Density and lattice parameter a computed for crystals with the fcc structure

For 13 crystals with the fcc structure, the density and lattice parameter a were calculated with PBEsol+D3(BJ)+ATM in GPAW 26.7.0 and are given in the table.

```
crystal  density (g/cm³)  a (Å)
Al                  2.86   3.97
Sr                  2.96   5.81
Ti                  5.00   3.99
Zn                  8.02   3.78
Sb                  8.15   4.63
Ni                  9.46   3.45
Cu                  9.52   3.54
Ag                 11.15   4.01
Pb                 12.08   4.85
Rh                 12.79   3.77
Hf                 14.13   4.38
Pt                 21.98   3.89
Ir                 23.16   3.81
```

No clear relation between the density and the lattice parameter a is seen in this table. The lattice parameter a ranges from 3.45 Å for Ni to 5.81 Å for Sr.